Antimony vacancies: density of states near the Fermi level, defect formation energy and maximum shift of a host atom

Here we compare 8 antimony vacancies by their density of states near the Fermi level, defect formation energy and maximum shift of a host atom. All values come from calculations with PBEsol in the unnamed plane-wave code.

| crystal | crystal structure | defect | DOS within 0.4 eV of the Fermi level (states/eV per atom) | defect formation energy (eV) | max. shift of a host atom (Å) |
|---|---|---|---|---|---|
| NiSbSe | P2_13 | Sb vacancy, cell of 23 atoms | 0.53 | 1.83 | 0.1 |
| Mn3Ni2PtSb3 | P3m1 | Sb vacancy (next to 6 Mn, 1 Ni and 3 Pt), cell of 35 atoms | 0.37 | 3.51 | 0.1 |
| Ga3InSb2As2 | Pmm2 | Sb vacancy (next to 2 Ga and 2 In), cell of 31 atoms | 0.13 | 1.75 | 0.6 |
| In4BSb3As2 | R3m | Sb vacancy (next to 4 In), cell of 29 atoms | 0.21 | 1.16 | 0.7 |
| In7Sb2As5 | Immm | Sb vacancy, cell of 27 atoms | 0.45 | 0.30 | 0.2 |
| GeSnSb4Te8 | P-1 | Sb vacancy (site 1 of 2), cell of 27 atoms | 0.46 | 0.60 | 0.3 |
| SrZn2Sb2 | P-3m1 | Sb vacancy, cell of 29 atoms | 0.14 | 2.24 | 1.1 |
| Ta2AgSb3 | P-4m2 | Sb vacancy (5-fold site), cell of 23 atoms | 0.59 | 3.78 | 0.1 |

In most cases, a crystal with a higher density of states near the Fermi level shows a smaller maximum shift of a host atom. The tendency does not hold for the Sb vacancy in GeSnSb4Te8 and the Sb vacancy in Mn3Ni2PtSb3. Although the Sb vacancy in GeSnSb4Te8 has a higher density of states near the Fermi level (0.46 states/eV per atom against 0.37 states/eV per atom), its maximum shift of a host atom is larger than that of the Sb vacancy in Mn3Ni2PtSb3 (0.3 Å against 0.1 Å).

The calculations treat the defects as neutral and take the pure elements as the source and sink of exchanged atoms.